## Calculated density, formation energy and mean nearest-neighbour distance for crystals that contain yttrium

For 13 crystals that contain yttrium, we calculated the density, formation energy and mean nearest-neighbour distance with PBEsol in VASP 6.6.1, and the results are listed in the table. Do not confuse the mean atomic mass with the calculated values. It is taken from the formula.

```
crystal,mean atomic mass (u),density (g/cm³),formation energy (eV/atom),mean nearest-neighbour distance (Å)
YFeNi2Pt2 (Amm2),108.7,11.939,-0.4909,2.506
YNi4B (P6/mmm),55.7,7.731,-0.5127,2.228
ErYZnCd (F-43m),108.5,7.638,-0.3745,3.129
Y2ScIn5N8 (Pm),56.8,7.349,-0.6325,2.303
YSc3In2N6 (Pmm2),44.8,6.097,-1.2587,2.258
YNiBC (P4/nmm),42.6,6.011,-0.5692,1.871
Y2ScAlInN5 (Imm2),43.5,5.872,-1.2644,2.236
YNbCu2Si4 (P4mm),52.7,5.650,-0.4805,2.511
Y3Sc2AlN6 (P3m1),39.0,5.281,-1.7493,2.289
Y2O3 (Ia-3),45.2,5.121,-3.7011,2.240
YAlN2 (I4_1/amd),36.0,5.102,-1.3702,2.041
Y2GaBP4 (Pm),47.8,4.056,-0.6967,2.270
YP (P6_3/mmc),59.9,3.681,-1.3848,2.740
```

Of all the crystals listed, ErYZnCd has the largest mean nearest-neighbour distance (3.129 Å) and YNiBC the smallest (1.871 Å). A larger mean nearest-neighbour distance usually goes with a higher mean atomic mass in this table. This is a tendency, and it has exceptions. The tendency does not hold everywhere. Take Y3Sc2AlN6 and YNi4B: Y3Sc2AlN6 has the larger mean nearest-neighbour distance, 2.289 Å against 2.228 Å, but its mean atomic mass of 39.0 u is lower than the 55.7 u of YNi4B. YFeNi2Pt2 and YNbCu2Si4 have nearly the same mean nearest-neighbour distance, 2.506 Å and 2.511 Å, but clearly different mean atomic masses: 108.7 u and 52.7 u.